**Computed bulk modulus, shear modulus and density of crystals that contain germanium**

Below are calculated bulk modulus, shear modulus and density for 11 crystals that contain germanium. The calculations used r2SCAN and ran in the unnamed plane-wave code.

| crystal | structure | bulk modulus (GPa) | shear modulus (GPa) | density (g/cm³) |
|---|---|---|---|---|
| SiGe5 | P-3m1 | 76 | 58.6 | 4.9 |
| Cd2SiGeAs4 | I-4 | 65 | 32.8 | 5.3 |
| Cu4SiGeTe6 | Cm | 57 | 25.9 | 5.9 |
| VSiGe | P4/nmm | 160 | 121.1 | 6.2 |
| GeO2 | P4_2/mnm | 251 | 148.6 | 6.2 |
| GeSn4C3 | P-43m | 103 | 63.6 | 6.4 |
| CoGe2 | I4/mmm | 132 | 36.1 | 8.1 |
| Sc4Au4Ge3Sn | P-43m | 106 | 47.3 | 8.7 |
| Ru4Si3Ge | R3 | 212 | 106.8 | 8.7 |
| PdGe | Pnma | 137 | 52.0 | 9.2 |
| Hf3TaSiGe | Aem2 | 162 | 113.9 | 12.5 |

There is a clear trend. A higher bulk modulus tends to come with a higher shear modulus. A few crystals may break it. CoGe2 and SiGe5 go against the trend. The bulk modulus is 132 GPa for CoGe2 and 76 GPa for SiGe5. But the shear modulus is 36.1 GPa for CoGe2 and 58.6 GPa for SiGe5, so it is lower for CoGe2. GeO2 has the highest bulk modulus in the table, at 251 GPa. Cu4SiGeTe6 has the lowest, at 57 GPa.